## Elastic constant C44 and elastic constant C11 of crystals of space group Pm-3m

Here we give the elastic constant C44 and elastic constant C11 for 7 crystals of space group Pm-3m. These are calculated values, obtained with PET-OMat-S in UPET. The mean atomic mass is not a calculated result. It follows directly from the chemical formula.

| crystal | C44 (GPa) | mean atomic mass (u) | C11 (GPa) |
|---|---|---|---|
| Mg3NCl3 | 51 | 27.6 | 136.5 |
| La3AlC | 33 | 91.1 | 104.0 |
| Zr4C3N | 151 | 51.9 | 459.3 |
| Hf4C3N | 169 | 95.5 | 523.2 |
| Ti4C3N | 168 | 30.2 | 508.8 |
| K3SeF | 11 | 43.1 | 48.9 |
| RhRu3N | 129 | 84.0 | 509.0 |

Of all the crystals in the table, Hf4C3N has the highest elastic constant C44 (169 GPa) and K3SeF has the lowest elastic constant C44 (11 GPa). Sorting the table by elastic constant C44 shows the elastic constant C11 mostly increasing along with it. Zr4C3N goes against the trend when set beside RhRu3N. Its elastic constant C44 is higher, 151 GPa against 129 GPa, while its elastic constant C11 is lower, 459.3 GPa against 509.0 GPa. Among the crystals that contain carbon, 4 in number, the mean elastic constant C44 is 130 GPa, against 64 GPa among the others. Along Ti4C3N 168 GPa, Zr4C3N 151 GPa, Hf4C3N 169 GPa, where one element moves down its group, the elastic constant C44 does not change in one direction.